The table below lists 6 point defects in crystals that contain tellurium with their maximum shift of a host atom and outward shift of the neighbours. All of these values come from PBE+D3(BJ) calculations run in VASP.

```
crystal   crystal structure                                                                               defect  max. shift of a host atom (Å)  mean outward shift of neighbours (Å)
ZrSnTe4                P2/m                          Sn-on-Te antisite (next to 2 Sn and 1 Zr), cell of 24 atoms                           0.53                                 0.096
Bi2Te2Se                R3m                                                  Te-on-Se antisite, cell of 35 atoms                           0.08                                 0.077
Pt2TeSe3              P-3m1                                           Se vacancy (site 2 of 3), cell of 35 atoms                           0.13                                -0.009
WTeS                  P-6m2         S-on-Te antisite, −1.2% biaxial strain in the (0001) plane, cell of 24 atoms                           0.05                                -0.042
Sb2TeSe2               R-3m                                                  Sb-on-Se antisite, cell of 35 atoms                           0.10                                -0.044
Te                       C2  Te vacancy (site 1 of 2), −2% biaxial strain in the (11-20) plane, cell of 23 atoms                           0.37                                -0.103
```

The maximum shift of a host atom is largest for the Sn-on-Te antisite in ZrSnTe4 (0.53 Å) and smallest for the S-on-Te antisite in WTeS (0.05 Å). In this table there is no clear connection between the maximum shift of a host atom and the outward shift of the neighbours. Group the crystals into those that contain selenium, 3 of them, and the others. The mean maximum shift of a host atom is 0.10 Å for the first group and 0.32 Å for the second.